# The net spin moments per atom of crystals that contain oxygen as calculated

The table below lists the net spin moments per atom of 7 crystals that contain oxygen, as I calculated them with AM05+U in VASP 6.6.1. Before the calculations, the crystal structures had been relaxed with PBE. The column with the mean atomic mass is taken from the formula, not from the calculations.

\begin{tabular}{lrrr}
\hline
crystal & structure & mean atomic mass (u) & net moment per atom (μB) \\
\hline
TaV2MoO8 & Cm & 42.2 & 0.42 \\
Li4VSbO6 & C2 & 24.7 & 0.17 \\
La2TiBiO6 & P4/mmm & 63.1 & 0.07 \\
NiO & R-3m & 37.3 & 0.00 \\
Nd2PdO4 & I4/mmm & 65.6 & 0.85 \\
CoNi2TeO6 & R3 & 40.0 & 0.30 \\
Co2SiO4 & spinel & 30.0 & 0.86 \\
\hline
\end{tabular}

The net spin moment per atom ranges from 0.00 μB for NiO to 0.86 μB for Co2SiO4. There is no clear tendency linking the mean atomic mass with the net spin moment per atom among these crystals.